**Results for crystals of space group P4/mmm: maximum zone-centre phonon frequency without LO shift, density and minimum optical phonon frequency**

The table below lists the maximum zone-centre phonon frequency without LO shift, density and minimum optical phonon frequency of 19 crystals of space group P4/mmm, which we calculate with PBE+D3(BJ) in VASP.

```
crystal,"max. phonon at Γ, no LO shift (cm⁻¹)",density (g/cm³),min. optical phonon at Γ (cm⁻¹)
Na2CaH2Cl2,1546.18,1.7,-343.9
K2CaH2Cl2,1207.90,1.8,52.4
NaLiH2,1079.94,1.3,132.6
Rb2CaH2Cl2,1038.43,2.4,41.4
Na3HI2,910.47,2.9,-142.4
Cs2CaH2Cl2,829.35,2.9,35.4
AlCuO2,828.27,4.8,-337.2
MgCuO2,716.52,5.0,-220.1
K3HI2,651.25,2.5,-83.6
Rb3HI2,579.76,3.0,-59.6
Cs3HI2,515.93,3.3,-51.5
LiLaO2,465.66,5.8,-239.3
Ca6GeSnO2,364.85,3.6,54.3
GaCuS2,322.48,5.3,68.3
CuSe3,289.85,6.0,11.1
Ga2Cu,248.11,7.4,70.3
AgSe3,212.50,6.7,21.5
RbKCl2,148.52,2.4,47.2
Cs2BrCl,120.77,4.2,37.2
```

The density is highest for Ga2Cu, at 7.4 g/cm³, and lowest for NaLiH2, at 1.3 g/cm³. The table shows a general tendency for the maximum zone-centre phonon frequency without LO shift to decrease as the density increases, although not in every case.

Compared with RbKCl2, MgCuO2 has a higher density, 5.0 g/cm³ against 2.4 g/cm³, but a maximum zone-centre phonon frequency without LO shift that is higher, 716.52 cm⁻¹ against 148.52 cm⁻¹. Averaged over the 9 crystals that contain hydrogen, the density is 2.4 g/cm³, compared with 5.1 g/cm³ for the rest. In the series Na3HI2 2.9 g/cm³, K3HI2 2.5 g/cm³, Rb3HI2 3.0 g/cm³, Cs3HI2 3.3 g/cm³, in which a single element descends its group, the density changes direction along the way.

We give imaginary frequencies with a negative sign in the table. A structure with such a frequency is not stable in the form shown.